Minimum direct gaps computed for crystals of space group I-42m

6 crystals of space group I-42m were calculated with HLE17 in VASP 6.6.1. The table gives their minimum direct gaps. All geometries come from a prior relaxation with r2SCAN. Mean atomic mass needs no calculation. The formula fixes it.

| crystal | minimum direct gap (eV) | mean atomic mass (u) |
|---|---|---|
| Zn2AgBO4 | 2.6 | 39.2 |
| Mg2GaAgSe4 | 2.3 | 67.8 |
| ZnBeSn2As4 | 0.4 | 76.4 |
| CdAg2SiSe4 | 1.3 | 84.0 |
| CdAg2GeSe4 | 0.7 | 89.6 |
| CdAg2SnSe4 | 0.5 | 95.3 |

As a rule, the entries with larger minimum direct gaps show lower mean atomic masses. CdAg2GeSe4 and ZnBeSn2As4 go against this: CdAg2GeSe4 has the larger minimum direct gap (0.7 eV against 0.4 eV), yet its mean atomic mass is higher, 89.6 u against 76.4 u. Minimum direct gap down the group, one element varied: CdAg2SiSe4 1.3 eV, CdAg2GeSe4 0.7 eV, CdAg2SnSe4 0.5 eV. Each step is a decrease.